The following table presents calculated values of the net spin moments per atom for 12 crystals of space group C2/m. The calculations were performed in FLEUR with WC. Prior to these calculations, the crystal structures were relaxed with PBE. The mean atomic mass listed in the table is not a result of the calculations but follows directly from the chemical formula.

```
crystal,mean atomic mass (u),net moment per atom (μB)
CrPdO2,47.60,0.00
FeNi,57.27,1.62
FeCo,57.39,2.16
VCo4Mo,63.77,0.44
CrPtO2,69.77,0.00
Mn5CdSe6,71.74,1.90
Fe3Ni2Pt,80.00,1.62
Fe3Co2Pd5,81.75,1.45
Mn5CdTe6,96.06,1.67
FeCo2Te4,97.73,0.20
Co2NiPdPt2,112.19,0.93
CoIr2Ru,136.11,0.31
```

With values of 96.06 u and 97.73 u, Mn5CdTe6 and FeCo2Te4 are nearly alike in mean atomic mass, whereas their net spin moment per atom of 1.67 μB and 0.20 μB sets them clearly apart. The net spin moment per atom does not appear to follow the mean atomic mass in any consistent way across this set of crystals.